Band gap and effective electron mass of crystals of three elements

Listed are 8 crystals of three elements together with their band gap and effective electron mass. The values were calculated in GPAW with GLLB-SC. The crystal structures had been relaxed with PBEsol before these calculations were performed. While the other quantities are calculated, the mean atomic mass is fixed by the chemical formula.

```
crystal           mean atomic mass (u)  band gap (eV)  electron mass (mₑ)
MgZn5Se6 (P3m1)                   68.8           2.54                 0.1
Mg5Cd3Se8 (P222)                  68.2           3.36                 0.2
Zr3Sn3N8 (R-3m)                   53.0           3.38                 0.3
MgAl2C2 (P-3m1)                   20.5           3.15                 0.4
TiSi3C4 (P3m1)                    22.5           2.00                 0.5
Ba2ZnN2 (I4/mmm)                  73.6           1.63                 0.7
TiSiC2 (R3m)                      25.0           2.35                 0.9
RuSbS (P2_1/c)                    85.0           1.42                 1.6
```

Crystals with a larger band gap tend, on the whole, to have a smaller effective electron mass. Zr3Sn3N8 and MgZn5Se6 illustrate that the relation is not strict: Zr3Sn3N8 has the larger band gap of the two (3.38 eV against 2.54 eV), yet the larger effective electron mass (0.3 mₑ against 0.1 mₑ).